## Volume per atom and bulk modulus in crystals of space group Cm

This table gives calculated values of the volume per atom and bulk modulus for 11 crystals of space group Cm. The calculations were carried out with GFN1-xTB in tblite. While the other quantities were calculated, the mean atomic mass is obtained simply from the formula.

| crystal | volume per atom (Å³) | bulk modulus (GPa) | mean atomic mass (u) |
|---|---|---|---|
| Al2Ga6As7P | 23.20 | 56.39 | 64.2 |
| W2Mo2SeS7 | 17.53 | 58.01 | 71.9 |
| In6SbAsP4 | 27.82 | 61.63 | 84.1 |
| Ga6SbAsP4 | 23.68 | 64.29 | 61.6 |
| Al6Ga2As7P | 22.11 | 65.07 | 53.5 |
| In7AsP6 | 26.80 | 65.57 | 76.0 |
| Al5InAs3P3 | 22.18 | 65.75 | 47.3 |
| Al5As2P3 | 21.43 | 69.10 | 37.8 |
| Al6SbAsP4 | 21.81 | 69.68 | 40.2 |
| Si3Ge7 | 23.56 | 74.43 | 59.3 |
| B4P3N | 10.43 | 187.20 | 18.8 |

As a rule, though not without exceptions, the crystals whose bulk modulus is higher are those whose mean atomic mass is lower. The comparison of In6SbAsP4 with Al2Ga6As7P runs against this pattern. Although In6SbAsP4 has a higher bulk modulus (61.63 GPa versus 56.39 GPa), its mean atomic mass of 84.1 u is higher than that of Al2Ga6As7P (64.2 u).

In the series Al6SbAsP4 69.68 GPa, Ga6SbAsP4 64.29 GPa, In6SbAsP4 61.63 GPa, only one element changes, moving down a group of the periodic table, and the bulk modulus falls at each step. Averaged over the 8 crystals that contain arsenic, the bulk modulus is 64.69 GPa. For the remaining crystals the mean is 106.55 GPa. The values of bulk modulus span the interval between Al2Ga6As7P, at 56.39 GPa, and B4P3N, at 187.20 GPa.